### Elastic constant C11, elastic constant C44 and volume per atom of crystals of three elements from calculation

We calculated the elastic constant C11, elastic constant C44 and volume per atom of 15 crystals of three elements with MACE-MPA-0 as implemented in MACE 0.3.16, and the table that follows reports the values obtained.

| crystal | structure | C11 (GPa) | C44 (GPa) | volume per atom (Å³) |
|---|---|---|---|---|
| Zn2SbBr | R-3m | 43 | 0.4 | 23.46 |
| MgCu4O5 | R3m | 176 | 13.7 | 11.76 |
| Cd2SeS | P-4m2 | 68 | 20.9 | 28.21 |
| Pt4TeS7 | R3m | 80 | 21.1 | 21.75 |
| ScAlAu | half-Heusler | 97 | 21.1 | 21.22 |
| Mg4TeSe3 | P-43m | 60 | 24.2 | 28.73 |
| Zn2SeS | P3m1 | 102 | 25.4 | 22.01 |
| Co5CuAg6 | P3m1 | 195 | 28.1 | 14.81 |
| Mg6SnO7 | R-3m | 266 | 28.9 | 10.55 |
| MgCu3O4 | P-43m | 126 | 35.8 | 11.89 |
| CoNiGe4 | P4/nmm | 174 | 36.3 | 15.57 |
| Al4NiPt | I422 | 211 | 42.2 | 15.21 |
| AlNiCu | P3m1 | 198 | 50.8 | 12.43 |
| MnFe2Pd9 | P4/mmm | 219 | 99.5 | 15.00 |
| Zr2Ta3C5 | R-3m | 592 | 224.0 | 11.88 |

Of all the crystals listed, Zr2Ta3C5 shows the highest elastic constant C11 (592 GPa) and Zn2SbBr the lowest (43 GPa). On the whole, the volume per atom is smaller where the elastic constant C11 is higher, even if not every pair of crystals follows this pattern. One pair that departs from this trend is Al4NiPt and MgCu3O4. Although the elastic constant C11 of Al4NiPt is higher (211 GPa compared with 126 GPa), its volume per atom of 15.21 Å³ is larger than the 11.89 Å³ found for MgCu3O4. The 3 crystals that contain selenium have a mean elastic constant C11 of 77 GPa, while the remaining crystals average 198 GPa.